Calculated gap between filled and empty levels and defect formation energy of point defects in crystals that contain magnesium

For 10 point defects in crystals that contain magnesium, the gap between filled and empty levels and defect formation energy below were computed with PBE+D3(BJ) using GPAW 26.7.0.

| crystal | crystal structure | defect | gap between filled and empty levels (eV) | defect formation energy (eV) |
|---|---|---|---|---|
| MgPb3I8 | P2/m | Pb vacancy (site 2 of 2), cell of 23 atoms | 0.00 | 3.3 |
| MgSn3O4 | P2_1/m | O vacancy (site 1 of 4), cell of 31 atoms | 0.44 | 3.9 |
| MgSn2O3 | P2_1/m | Mg-on-Sn antisite (site 1 of 2), cell of 24 atoms | 1.48 | -1.9 |
| Mg4H2O5 | P-3m1 | O vacancy (site 2 of 3), cell of 43 atoms | 4.99 | 3.9 |
| MgSnO2 | P2_1/m | O vacancy (next to 4 Sn), cell of 31 atoms | 1.12 | 4.1 |
| MgAl2SiO6 | P-3m1 | Mg-on-Al antisite, cell of 40 atoms | 0.00 | 2.8 |
| MgBr2 | CdI2 type | Li interstitial, −0.5% biaxial strain in the (0001) plane, cell of 28 atoms | 0.00 | 1.3 |
| Mg3Cl5F | P3m1 | F vacancy, cell of 35 atoms | 0.40 | 6.3 |
| MgI2 | CdI2 type | Mg-on-I antisite, cell of 27 atoms | 0.00 | 8.6 |
| MgHgI4 | P2_1/m | I vacancy (site 3 of 4), cell of 23 atoms | 0.00 | 2.5 |

No clear link between defect formation energy and gap between filled and empty levels appears in these values. The 5 crystals that contain oxygen average 1.61 eV in gap between filled and empty levels, the others 0.08 eV.

The defects are neutral, and their energies are for atoms exchanged with the pure elements.